The table lists bulk modulus, Debye temperature and formation energy for 9 crystals that contain scandium. We compute every value with PET-OMat-S, running UPET.

<table>
<tr><th>crystal</th><th>structure</th><th>bulk modulus (GPa)</th><th>elastic Debye temperature (K)</th><th>formation energy (eV/atom)</th></tr>
<tr><td>ScHfSn</td><td>P4/nmm</td><td>77.27</td><td>235.83</td><td>-0.492</td></tr>
<tr><td>Sc3SnC</td><td>Pm-3m</td><td>101.76</td><td>507.74</td><td>-0.815</td></tr>
<tr><td>Sc2AlIn2N5</td><td>C2/m</td><td>176.54</td><td>627.73</td><td>-0.839</td></tr>
<tr><td>Y3ScPt4Bi4</td><td>P-43m</td><td>90.29</td><td>225.21</td><td>-0.981</td></tr>
<tr><td>Y2Sc3In3N8</td><td>Pmm2</td><td>166.09</td><td>572.30</td><td>-1.042</td></tr>
<tr><td>Y2ScAl2N5</td><td>C2/m</td><td>153.55</td><td>622.02</td><td>-1.427</td></tr>
<tr><td>YSc2AlN4</td><td>Cmmm</td><td>186.08</td><td>735.43</td><td>-1.619</td></tr>
<tr><td>Sc2Se3</td><td>Immm</td><td>44.98</td><td>284.66</td><td>-1.680</td></tr>
<tr><td>Sc5ZrN6</td><td>C2/m</td><td>204.26</td><td>836.99</td><td>-1.984</td></tr>
</table>

When the bulk modulus goes up, the Debye temperature mostly goes up with it. Take Y3ScPt4Bi4 and Sc2Se3. The bulk modulus of Y3ScPt4Bi4 is higher, 90.29 GPa against 44.98 GPa, but its Debye temperature, 225.21 K, is lower than that of Sc2Se3, 284.66 K.

Group the 5 crystals that contain nitrogen together, and their mean bulk modulus comes to 177.30 GPa. The rest come to 78.58 GPa. Sc5ZrN6 has the highest bulk modulus in the table, 204.26 GPa, and Sc2Se3 has the lowest, 44.98 GPa. We cannot tell from calculations of this kind whether each crystal here can actually be made, and some are known only on paper.